Listed below are the volume per atom and entropy at 298 K of 12 crystals of space group P6_3/mmc, as calculated with PET-OMAD-S using UPET.

| crystal | volume per atom (Å³) | entropy at 298 K (J/(K·mol of atoms)) |
|---|---|---|
| K3Bi | 44.05 | 53.5 |
| RbAuTe | 33.03 | 52.8 |
| BaAuSb | 30.11 | 50.0 |
| BaAuAs | 26.68 | 47.2 |
| KZnSb | 30.43 | 44.1 |
| SrMg2 | 30.42 | 39.9 |
| Hf3Be | 18.37 | 37.6 |
| HfAlPd2 | 16.54 | 34.1 |
| SrLiP | 21.52 | 29.8 |
| InAgO2 | 14.68 | 27.3 |
| KNbS2 | 19.52 | 26.9 |
| AlAgO2 | 10.97 | 18.2 |

Of the crystals listed, K3Bi has the highest entropy at 298 K (53.5 J/(K·mol of atoms)) and AlAgO2 the lowest entropy at 298 K (18.2 J/(K·mol of atoms)). The volumes per atom and entropies at 298 K in the table are broadly correlated: crystals with a larger volume per atom mostly show a higher entropy at 298 K. Counter to this tendency, the entropy at 298 K of KZnSb (44.1 J/(K·mol of atoms)) is lower than that of BaAuSb (50.0 J/(K·mol of atoms)), even though the volume per atom of KZnSb is larger (30.43 Å³ vs 30.11 Å³). The mean entropy at 298 K amounts to 50.0 J/(K·mol of atoms) for the 3 crystals that contain gold and to 34.6 J/(K·mol of atoms) for all other crystals in the table.